### Calculated volume per atom, formation energy and density of crystals of space group Pm

Here we collect the volume per atom, formation energy and density of 7 crystals of space group Pm. The values come from calculations with PBEsol, run in VASP. The formula alone gives the mean atomic mass. No calculation is needed for it.

| crystal | volume per atom (Å³) | mean atomic mass (u) | formation energy (eV/atom) | density (g/cm³) |
|---|---|---|---|---|
| LiAg5Pb2 | 18.9 | 120.1 | −0.040 | 10.541 |
| CoPt3Si3Ge | 14.3 | 100.1 | −0.663 | 11.614 |
| BaHf2PbO6 | 14.2 | 79.8 | −3.071 | 9.317 |
| YAl2Ga4InN8 | 12.4 | 40.5 | −0.790 | 5.447 |
| AlGa2In3P6 | 22.7 | 58.1 | −0.316 | 4.256 |
| Cd3HgTe4 | 34.3 | 131.0 | −0.310 | 6.336 |
| HfCoPt2Si4 | 14.4 | 92.5 | −0.628 | 10.661 |

The formation energy and the volume per atom tend to rise together. A higher formation energy usually goes with a larger volume per atom. LiAg5Pb2 and AlGa2In3P6 go against this trend. LiAg5Pb2 has the higher formation energy of the two, −0.040 eV/atom against −0.316 eV/atom. Yet its volume per atom is smaller: 18.9 Å³ against 22.7 Å³. AlGa2In3P6 and Cd3HgTe4 have nearly the same formation energy, −0.316 eV/atom and −0.310 eV/atom. Their volume per atom differs clearly: 22.7 Å³ against 34.3 Å³.